**Table: electron affinity, band gap and ionisation energy of films with (110) faces that contain phosphorus**

The table lists electron affinity, band gap and ionisation energy for 13 films with (110) faces that contain phosphorus. All values were calculated with PBE in CP2K 2026.2. Geometry: relaxed with PBEsol before the calculations shown here.

```
crystal        crystal structure                     film  electron affinity (eV)  band gap (eV)  ionisation energy (eV)
Mg2P2O7(110)                C2/m                   15.0 Å                    2.34            4.9                   7.273
In3As2P(110)                   –   13 Å, P at the surface                    4.38            0.6                   4.974
In5As3P2(110)                  –   11 Å, P at the surface                    4.33            0.7                   5.018
GaP(110)             zinc blende                   15.4 Å                    4.24            1.1                   5.338
Al5As2P3(110)                  –  10 Å, As at the surface                    4.69            0.8                   5.533
AlP(110)                       –   10 Å, P at the surface                    4.91            1.0                   5.933
GaInP2(110)                I-42d                    6.0 Å                    4.76            0.6                   5.367
SrCaPBr(110)              P4/mmm                    9.2 Å                    2.48            0.9                   3.345
BP(110)              zinc blende                   11.2 Å                    5.26            0.3                   5.523
InP(110)             zinc blende                   16.6 Å                    4.23            1.1                   5.284
AlGaInP3(110)             C222_1                   15.9 Å                    4.49            0.7                   5.219
Al5P3N2(110)                   –   10 Å, N at the surface                    4.58            0.2                   4.793
GaAlP2(110)                I-42d                    3.9 Å                    3.79            2.1                   5.859
```

- The largest electron affinity in the table belongs to BP(110). The smallest belongs to Mg2P2O7(110).
- Crystals with a larger band gap mostly have a smaller electron affinity.
- AlP(110) and In3As2P(110) are one exception. The band gap of AlP(110) is larger (1.0 eV against 0.6 eV). But its electron affinity is larger (4.91 eV against 4.38 eV).